## Overview of Poisson's ratio, Young's modulus and lattice parameter b in crystals of space group P2/m that contain sulfur

For 6 crystals of space group P2/m that contain sulfur, the Poisson's ratio, Young's modulus and lattice parameter b were calculated with SevenNet-l3i5+D3(BJ) using SevenNet, and the results are given below.

\begin{tabular}{lrrr}
\hline
crystal & Poisson's ratio & Young's modulus (GPa) & b (Å) \\
\hline
Hf3PtS8 & 0.2855 & 61.0 & 3.59 \\
HfPtS4 & 0.2941 & 67.9 & 3.57 \\
PtSnS4 & 0.2608 & 61.7 & 3.62 \\
TiPtS4 & 0.3039 & 72.5 & 3.47 \\
Hf3TiS8 & 0.2251 & 75.0 & 3.55 \\
Bi4Te4SO & 0.3365 & 40.3 & 4.14 \\
\hline
\end{tabular}

Of all entries, Bi4Te4SO has the largest lattice parameter b, 4.14 Å, and TiPtS4 the smallest, 3.47 Å. In this table, the lattice parameter b tends to fall as the Young's modulus rises. Against this tendency, PtSnS4 combines a higher Young's modulus than Hf3PtS8 (61.7 GPa against 61.0 GPa) with a lattice parameter b that is larger (3.62 Å against 3.59 Å).